**Table of maximum atomic spin moments, crystals that contain phosphorus**

The table below lists maximum atomic spin moments for 12 crystals that contain phosphorus, calculated with WC in FLEUR MaX-R8.1. The input structures are PBEsol-relaxed. Mean atomic mass is fixed by composition and is listed for reference, not as a result.

<table>
<tr><th>crystal</th><th>max. spin moment of an atom (μB)</th><th>mean atomic mass (u)</th></tr>
<tr><td>EuZn2BiP (P3m1)</td><td>6.74</td><td>104.53</td></tr>
<tr><td>ErP (rock salt)</td><td>2.67</td><td>99.12</td></tr>
<tr><td>GdP (rock salt)</td><td>6.96</td><td>94.11</td></tr>
<tr><td>EuZn2AsP (P3m1)</td><td>6.72</td><td>77.72</td></tr>
<tr><td>EuMn2P2 (P-3m1)</td><td>6.53</td><td>64.76</td></tr>
<tr><td>MnMoAsP (P3m1)</td><td>1.81</td><td>64.20</td></tr>
<tr><td>Mn2Cu2AsP (P4mm)</td><td>2.71</td><td>57.14</td></tr>
<tr><td>Fe2PBr (R-3m)</td><td>0.99</td><td>55.64</td></tr>
<tr><td>GaFe3P (Pm-3m)</td><td>1.77</td><td>53.65</td></tr>
<tr><td>SrMn2P2 (P-3m1)</td><td>1.75</td><td>51.89</td></tr>
<tr><td>FeP (Pnma)</td><td>0.57</td><td>43.41</td></tr>
<tr><td>CaMn2P2 (P-3m1)</td><td>1.66</td><td>42.38</td></tr>
</table>

The maximum atomic spin moment of GdP is the largest in the set (6.96 μB), and that of FeP is the smallest (0.57 μB). There is a positive tendency between mean atomic mass and maximum atomic spin moment. Where the mean atomic mass is higher, the maximum atomic spin moment is mostly larger too.

Compare ErP with EuZn2AsP: mean atomic mass 99.12 u against 77.72 u, so ErP has the higher mean atomic mass. Its maximum atomic spin moment, 2.67 μB, is still smaller than the 6.72 μB of EuZn2AsP. For the 3 entries that contain europium, the average maximum atomic spin moment comes to 6.66 μB, and for the remainder to 2.32 μB.